The table below lists the Poisson's ratio, elastic constant C12, minimum optical phonon frequency and elastic constant C44 of 6 crystals that contain lithium. I calculated all values with PBEsol+D3 in SIESTA 5.4.2.

```
crystal	structure	Poisson's ratio	C12 (GPa)	min. optical phonon at Γ (cm⁻¹)	C44 (GPa)
LiInO2	R-3m	0.2742	86	156	41.24
Li2CdSnS4	I-42m	0.3424	49	69	20.76
LiZnP	half-Heusler	0.1973	41	257	60.57
LiZnAs	half-Heusler	0.2142	39	198	51.34
LiInS2	R-3m	0.2090	35	157	38.75
LiZnN	half-Heusler	0.1927	26	369	62.46
```

I find the highest minimum optical phonon frequency for LiZnN, 369 cm⁻¹, and the lowest for Li2CdSnS4, 69 cm⁻¹. Crystals with a higher minimum optical phonon frequency mostly have a lower Poisson's ratio. The tendency does not hold for LiZnAs and LiInS2. The minimum optical phonon frequency of LiZnAs is 198 cm⁻¹ and that of LiInS2 is 157 cm⁻¹, but the Poisson's ratio of LiZnAs, 0.2142, is higher than the 0.2090 of LiInS2. A similar minimum optical phonon frequency does not guarantee a similar Poisson's ratio. LiInO2 has 156 cm⁻¹ and LiInS2 has 157 cm⁻¹, but their Poisson's ratios are 0.2742 and 0.2090.